Below are the minimum direct gap, ionisation energy, surface energy and mean nearest-neighbour distance of 9 films that contain indium. All values come from PBEsol calculations run in VASP.

| crystal | crystal structure | film | minimum direct gap (eV) | ionisation energy (eV) | surface energy (J/m²) | mean nearest-neighbour distance (Å) |
|---|---|---|---|---|---|---|
| Sc2InN3(001) | Immm | 14.4 Å | 0.293 | 3.7 | 2.76 | 2.175 |
| In3Sb2P(11-20) | P3m1 | 6.7 Å | 0.539 | 4.8 | 0.47 | 2.681 |
| AlIn2Cu3O6(100) | C2/m | 7.0 Å | 0.162 | 5.7 | 1.79 | 1.847 |
| InI(010) | Cmcm | 12.5 Å | 1.450 | 4.6 | 0.14 | 3.191 |
| AlInTe3(0001) | R-3 | 6.5 Å | 0.603 | 5.1 | 0.17 | 2.759 |
| GaIn2As3(010) | Imm2 | 12.6 Å | 0.498 | 4.8 | 0.57 | 2.522 |
| ZnIn2Se4(101) | I-42m | 15.3 Å | 0.918 | 5.8 | 0.50 | 2.481 |
| GaIn4As4P(100) | I-4m2 | 4.2 Å | 1.167 | 5.1 | 0.49 | 2.513 |
| AlGaInAs3(010) | Imm2 | 8.2 Å | 1.149 | 5.0 | 0.66 | 2.476 |

The minimum direct gap is largest for InI(010) (1.450 eV) and smallest for AlIn2Cu3O6(100) (0.162 eV). Across the table, the minimum direct gap tends to be smaller in crystals whose surface energy is higher. AlGaInAs3(010) departs from this pattern relative to In3Sb2P(11-20). Its surface energy is higher, 0.66 J/m² against 0.47 J/m², while its minimum direct gap is larger, 1.149 eV against 0.539 eV. The same holds for GaIn4As4P(100) and AlInTe3(0001): although the surface energy of GaIn4As4P(100) is higher, at 0.49 J/m² against 0.17 J/m² for AlInTe3(0001), the minimum direct gap of GaIn4As4P(100) is larger, at 1.167 eV against 0.603 eV.